### Crystals that contain tantalum: Debye temperature, shear modulus, density and elastic constant C33

Here we look at 7 crystals that contain tantalum. Their Debye temperature, shear modulus, density and elastic constant C33 were calculated with r2SCAN in GPAW and are given in the table.

```
crystal  structure  elastic Debye temperature (K)  shear modulus (GPa)  density (g/cm³)  C33 (GPa)
TaSe4       P4/mcc                         271.81                 39.6             7.22     145.86
TaTe4       P4/mcc                         187.81                 23.9             7.64     101.48
TaCu        P4/mmm                         276.58                 56.1            13.64     260.61
HfTaGe2     P4/mmm                         310.37                 68.8            11.14     344.01
TaP        WC type                         451.41                130.9            11.10     443.28
TaAl        P4/mmm                         285.33                 48.9            10.38     230.68
HfTaSi2     P4/mmm                         334.61                 66.7             9.61     348.23
```

The Debye temperature and the elastic constant C33 mostly rise together here. TaAl and TaCu go against this. Although TaAl has the higher Debye temperature of the two, 285.33 K against 276.58 K, its elastic constant C33 is lower, 230.68 GPa against 260.61 GPa. TaP has the highest Debye temperature here, 451.41 K, while TaTe4 has the lowest Debye temperature, 187.81 K.